We begin with a table of 9 crystals that contain zinc and their transverse speed of sound, elastic constant C12 and volume per atom. The values come from calculations with PET-MAD-S 1.6, carried out in UPET. Unlike the other columns, the mean atomic mass does not come from the calculations but from the formula of each crystal.

```
crystal      structure  transverse speed of sound (km/s)  mean atomic mass (u)  C12 (GPa)  volume per atom (Å³)
ZnAl4Pd           R-3m                              3.39                    47      62.07                17.289
HfZnO3             R3c                              3.13                    58     147.47                11.552
ZnCu2SiS4          I-4                              2.85                    44      65.67                17.937
ZnCu         NiAs type                              2.45                    64      93.39                12.509
MgZn4Te3Se2      I-4m2                              2.16                    83      22.03                26.894
Zn2CdHgS4         P3m1                              1.99                    72      49.52                22.540
ZnCdTeSe          P3m1                              1.81                    96      34.82                28.683
ZnSnBi2            R3m                              1.53                   151      27.54                34.607
Zn2Cd3HgTe6       P3m1                              1.50                   120      31.42                32.980
```

Of all the crystals listed, ZnAl4Pd has the highest transverse speed of sound, at 3.39 km/s. The lowest transverse speed of sound belongs to Zn2Cd3HgTe6, at 1.50 km/s. The transverse speed of sound and the mean atomic mass tend to move in opposite directions: where the transverse speed of sound is higher, the mean atomic mass is mostly lower. ZnAl4Pd and ZnCu2SiS4 are one example that goes against this tendency. ZnAl4Pd has the higher transverse speed of sound (3.39 km/s against 2.85 km/s), but its mean atomic mass is higher: 47 u against 44 u. The 3 crystals that contain cadmium have a mean transverse speed of sound of 1.77 km/s, while the others average 2.58 km/s.